For 11 crystals of space group Pm-3m, the densities of states near the Fermi level have been calculated with PBE, using FLEUR. The results are collected in the table below. All calculations start from structures that had previously been relaxed with PBEsol. The mean atomic mass is given by the composition and is therefore independent of the calculations reported here.

| crystal | mean atomic mass (u) | DOS within 0.2 eV of the Fermi level (states/eV per atom) |
|---|---|---|
| Cr3GaO | 48.34 | 0.93 |
| La3InC | 108.71 | 0.73 |
| MgCo3C | 42.62 | 0.64 |
| GaCd3N | 84.19 | 0.57 |
| Sc3BBi | 70.93 | 0.53 |
| ZrNb3N4 | 53.25 | 0.44 |
| HfTi3N4 | 47.26 | 0.42 |
| Ti4CN3 | 30.69 | 0.35 |
| Mg3InC | 39.95 | 0.32 |
| LaB6 | 29.11 | 0.13 |
| YB6 | 21.97 | 0.12 |

At the upper end of the range, Cr3GaO reaches a density of states near the Fermi level of 0.93 states/eV per atom. At the lower end stands YB6, with 0.12 states/eV per atom. Where the density of states near the Fermi level is higher, the mean atomic mass is usually higher too. One departure from the trend concerns Cr3GaO and GaCd3N. With a density of states near the Fermi level of 0.93 states/eV per atom, Cr3GaO lies above GaCd3N at 0.57 states/eV per atom, but its mean atomic mass, 48.34 u, is lower than that of GaCd3N, 84.19 u. Likewise, MgCo3C has a higher density of states near the Fermi level than ZrNb3N4 (0.64 states/eV per atom and 0.44 states/eV per atom, respectively), while the mean atomic mass of MgCo3C, 42.62 u, is lower than the value of 53.25 u found for ZrNb3N4. A distinction can be drawn between the 3 crystals that contain boron, with a mean density of states near the Fermi level of 0.26 states/eV per atom, and the rest, with 0.55 states/eV per atom.